The table below lists the outward shift of the neighbours and maximum shift of a host atom of 7 barium vacancies, as calculated with PBE in Quantum ESPRESSO.

<table>
<tr><th>crystal</th><th>crystal structure</th><th>defect</th><th>mean outward shift of neighbours (Å)</th><th>max. shift of a host atom (Å)</th></tr>
<tr><td>BaHg</td><td>CsCl type</td><td>Ba vacancy, cell of 31 atoms</td><td>0.1</td><td>0.17</td></tr>
<tr><td>BaZrO3</td><td>Cmmm</td><td>Ba vacancy, +0.8% biaxial strain in the (110) plane, cell of 29 atoms</td><td>0.1</td><td>0.12</td></tr>
<tr><td>BaWO4</td><td>I4_1/a</td><td>Ba vacancy, cell of 23 atoms</td><td>0.2</td><td>0.74</td></tr>
<tr><td>BaSrTi2O6</td><td>I4mm</td><td>Ba vacancy, cell of 39 atoms</td><td>0.0</td><td>0.08</td></tr>
<tr><td>BaCd2Sb2</td><td>P-3m1</td><td>Ba vacancy, cell of 29 atoms</td><td>-0.1</td><td>0.08</td></tr>
<tr><td>Ba2CuSeO2</td><td>P4/mmm</td><td>Ba vacancy, cell of 23 atoms</td><td>0.1</td><td>0.24</td></tr>
<tr><td>Ba3C</td><td>P6_3/mcm</td><td>Ba vacancy, cell of 23 atoms</td><td>0.4</td><td>0.43</td></tr>
</table>

There is a tendency for outward shift of the neighbours and maximum shift of a host atom to go together: a larger outward shift of the neighbours generally comes with a larger maximum shift of a host atom. Compare the Ba vacancy in Ba3C with the Ba vacancy in BaWO4. The outward shift of the neighbours of the Ba vacancy in Ba3C is 0.4 Å, that of the Ba vacancy in BaWO4 0.2 Å, and yet the maximum shift of a host atom of the Ba vacancy in Ba3C (0.43 Å) is smaller than that of the Ba vacancy in BaWO4 (0.74 Å). No crystal in the table exceeds the Ba vacancy in Ba3C in outward shift of the neighbours, which reaches 0.4 Å there, and none falls below the Ba vacancy in BaCd2Sb2, at -0.1 Å.